Calculated surface energy and mean nearest-neighbour distance of films with (11-20) faces

The table below collects the surface energy and mean nearest-neighbour distance of 10 films with (11-20) faces, all of which were calculated with PET-OMat-S in UPET 0.3.1.

```
crystal            crystal structure   film  surface energy (J/m²)  mean nearest-neighbour distance (Å)
GaAlN2(11-20)                   R-3m  5.9 Å                    2.1                                1.932
AgRu(11-20)                  WC type  6.7 Å                    1.3                                2.565
NiAg(11-20)                  WC type  4.0 Å                    1.2                                2.497
ZnSiN2(11-20)                    R3m  7.7 Å                    1.1                                1.772
GaAlP2(11-20)                   P3m1  5.8 Å                    0.8                                2.348
Sr2N(11-20)                     R-3m  7.6 Å                    0.4                                2.389
Mn2TeS(11-20)                    R3m  6.3 Å                    0.3                                2.413
CdS(11-20)                  wurtzite  4.2 Å                    0.3                                2.486
In3As2N(11-20)                  P3m1  8.1 Å                    0.3                                2.401
Zn3Cd2TeS4(11-20)                R3m  8.1 Å                    0.2                                2.394
```

No clear relation between the mean nearest-neighbour distance and the surface energy emerges from these results. Although the mean nearest-neighbour distance of NiAg(11-20) (2.497 Å) is almost identical to that of CdS(11-20) (2.486 Å), the two differ markedly in surface energy, with 1.2 J/m² against 0.3 J/m². The largest mean nearest-neighbour distance in the table is found for AgRu(11-20), namely 2.565 Å, and the smallest for ZnSiN2(11-20), namely 1.772 Å.